### Calculated ionisation energy, mean nearest-neighbour distance and layer spacing for sheets that contain phosphorus

For 7 sheets that contain phosphorus, the ionisation energy, mean nearest-neighbour distance and layer spacing were calculated with rev-vdW-DF2 using Quantum ESPRESSO. The results are collected in the following table.

| crystal | form | ionisation energy (eV) | mean nearest-neighbour distance (Å) | layer spacing (Å) |
|---|---|---|---|---|
| BP | 3 layers | 5.3 | 1.85 | 3.597 |
| GeP | 2 layers | 5.2 | 2.36 | 6.331 |
| CdPSe3 | 2 layers | 5.8 | 2.34 | 6.712 |
| AgBiP2Se6 | 2 layers | 5.7 | 2.35 | 6.726 |
| PbPTe3 | 2 layers | 5.2 | 2.61 | 7.174 |
| Ge2PBr | 2 layers | 5.7 | 2.50 | 11.049 |
| GePbPBr | 2 layers | 5.4 | 2.65 | 11.543 |

Crystals with a larger mean nearest-neighbour distance tend to have a larger layer spacing as well, although the relation is not strict. Against this tendency, GeP has a larger mean nearest-neighbour distance than CdPSe3 (2.36 Å and 2.34 Å) but a smaller layer spacing (6.331 Å and 6.712 Å).